Substitution energy, distance to the site's neighbours and change in volume per atom of hafnium-doped crystals that contain carbon

Here we have 6 hafnium-doped crystals that contain carbon, and for each of them the substitution energy, distance to the site's neighbours and change in volume per atom as calculated with SevenNet-l3i5. The calculations were run in SevenNet 0.13.0.

| crystal | crystal structure | defect | substitution energy (eV) | mean distance to neighbours (Å) | change in volume (%) |
|---|---|---|---|---|---|
| NbW2CN2 | P3m1 | Hf-doped, cell of 24 atoms | −0.82 | 2.297 | 0.7 |
| TaNbC2 | P4/mmm | Hf-doped, cell of 32 atoms | −1.23 | 2.258 | 0.5 |
| CrMoC2 | P6_3/mmc | Hf-doped, cell of 32 atoms | −0.51 | 2.247 | 1.1 |
| Ta2Nb2C3 | R3m | Hf-doped, cell of 28 atoms | −0.45 | 2.243 | 1.0 |
| TiC | rock salt | Hf-doped, cell of 32 atoms | 0.20 | 2.230 | 1.7 |
| TiNbAlC | P-3m1 | Hf-doped, cell of 32 atoms | 0.23 | 2.205 | 1.3 |

Of all the crystals listed, Hf-doped NbW2CN2 has the largest distance to the site's neighbours (2.297 Å) and Hf-doped TiNbAlC the smallest (2.205 Å). If we compare the distance to the site's neighbours with the substitution energy, the one generally rises as the other falls, though not in every case. The tendency does not always hold. For Hf-doped NbW2CN2 the distance to the site's neighbours is 2.297 Å, for Hf-doped TaNbC2 it is 2.258 Å. The substitution energy of Hf-doped NbW2CN2 is −0.82 eV, which is higher than the −1.23 eV of Hf-doped TaNbC2. All defects here are neutral. Their energies are given for atoms exchanged with the pure elements.